Calculated mean nearest-neighbour distance and formation energy of crystals that contain rhenium

We look at the mean nearest-neighbour distance and formation energy of 14 crystals that contain rhenium. The numbers are calculated, not measured. The method is r2SCAN+D3(BJ), and the program is VASP. Unlike the other columns, the mean atomic mass is not computed. It is taken from the formula.

| crystal | structure | mean atomic mass (u) | mean nearest-neighbour distance (Å) | formation energy (eV/atom) |
|---|---|---|---|---|
| VReMo2S8 | Pmm2 | 57.1 | 2.366 | −0.91 |
| ReWMoS6 | Cm | 73.2 | 2.382 | −0.81 |
| ReWS4 | C2/m | 83.0 | 2.385 | −0.69 |
| ReWMo2S8 | Cm | 68.2 | 2.391 | −0.88 |
| NbReMo2S8 | Pmm2 | 60.6 | 2.400 | −0.97 |
| TiReS4 | P-3m1 | 60.4 | 2.405 | −0.92 |
| Re2SeS3 | P-3m1 | 91.3 | 2.405 | −0.33 |
| Ta2ReMoS8 | Pmm2 | 75.0 | 2.420 | −1.01 |
| TaReSn2S8 | P2/m | 71.8 | 2.449 | −0.63 |
| ReTeS | R3m | 115.3 | 2.494 | −0.08 |
| Re2Mo2Te5S3 | Pm | 108.2 | 2.518 | −0.36 |
| ReTeSe | P6_3mc | 130.9 | 2.572 | 0.04 |
| ReMoTe2Se2 | P3m1 | 115.9 | 2.585 | −0.23 |
| ReMoTe4 | P2_1/m | 132.1 | 2.698 | −0.14 |

The mean nearest-neighbour distance is largest for ReMoTe4 (2.698 Å). It is smallest for VReMo2S8 (2.366 Å). Crystals with a higher mean atomic mass mostly have a larger mean nearest-neighbour distance as well. This is a tendency, not a strict rule. One exception is ReWMoS6 against TiReS4. ReWMoS6 has the higher mean atomic mass (73.2 u against 60.4 u). Yet its mean nearest-neighbour distance is smaller: 2.382 Å against 2.405 Å.